### Computed Young's moduli for crystals with the rock-salt structure

Calculations with optB88-vdW in CP2K 2026.2 gave the Young's moduli of 14 crystals with the rock-salt structure, which are collected in the table below. The mean atomic mass was determined from the chemical formula and not from the calculations.

```json
[
  {"crystal": "PbSe", "mean atomic mass (u)": 143.1, "Young's modulus (GPa)": 67},
  {"crystal": "SnO", "mean atomic mass (u)": 67.4, "Young's modulus (GPa)": 79},
  {"crystal": "LaS", "mean atomic mass (u)": 85.5, "Young's modulus (GPa)": 96},
  {"crystal": "GeS", "mean atomic mass (u)": 52.3, "Young's modulus (GPa)": 113},
  {"crystal": "YS", "mean atomic mass (u)": 60.5, "Young's modulus (GPa)": 119},
  {"crystal": "ZnS", "mean atomic mass (u)": 48.7, "Young's modulus (GPa)": 120},
  {"crystal": "LuS", "mean atomic mass (u)": 103.5, "Young's modulus (GPa)": 126},
  {"crystal": "AlP", "mean atomic mass (u)": 29.0, "Young's modulus (GPa)": 130},
  {"crystal": "MgS", "mean atomic mass (u)": 28.2, "Young's modulus (GPa)": 143},
  {"crystal": "TaSi", "mean atomic mass (u)": 104.5, "Young's modulus (GPa)": 190},
  {"crystal": "TaP", "mean atomic mass (u)": 106.0, "Young's modulus (GPa)": 214},
  {"crystal": "InN", "mean atomic mass (u)": 64.4, "Young's modulus (GPa)": 238},
  {"crystal": "ZrN", "mean atomic mass (u)": 52.6, "Young's modulus (GPa)": 367},
  {"crystal": "NbC", "mean atomic mass (u)": 52.5, "Young's modulus (GPa)": 483}
]
```

Across these crystals, the Young's modulus varied without any evident pattern with respect to the mean atomic mass. The crystals GeS and NbC had nearly the same mean atomic mass (52.3 u and 52.5 u) but clearly different values of Young's modulus (113 GPa and 483 GPa).